Crystals of four elements: calculated minimum optical phonon frequency, maximum zone-centre phonon frequency without LO shift and band gap

For 10 crystals of four elements, we calculated the minimum optical phonon frequency, maximum zone-centre phonon frequency without LO shift and band gap with HSE06, using the unnamed code. The results are collected in the table below.

```
crystal      structure  min. optical phonon at Γ (cm⁻¹)  max. phonon at Γ, no LO shift (cm⁻¹)  band gap (eV)
Zr3Al3Cu2Pt      P-62m                              122                                352.35            0.0
YGaCO           P6_3mc                               89                                668.83            2.5
NiAuPdSn          P3m1                               88                                255.41            0.0
Cu2ZnSnS4          I-4                               75                                353.93            1.4
Al2Cu2SeS3          C2                               73                                438.41            2.9
Ba2LaNbO6         C2/m                               61                                778.21            4.6
MnCu2SiS4       Pmn2_1                               60                                527.77            2.5
Sr2ScBiO6          R-3                              −31                                732.49            4.0
Bi4TeSO4          Cmmm                              −60                                477.97            0.9
Sr2ScRuO6        Fm-3m                             −125                                849.44            1.9
```

The band gap and the maximum zone-centre phonon frequency without LO shift broadly rise together: a larger band gap usually goes with a higher maximum zone-centre phonon frequency without LO shift. Al2Cu2SeS3 runs against this trend. Its band gap is larger than that of Sr2ScRuO6 (2.9 eV against 1.9 eV), yet its maximum zone-centre phonon frequency without LO shift is lower (438.41 cm⁻¹ against 849.44 cm⁻¹). Averaged over the 5 crystals that contain oxygen, the band gap is 2.8 eV. For the remaining crystals, the average is 1.4 eV. The table reports imaginary phonon frequencies as negative values. Any such value implies that the structure is unstable in its present form.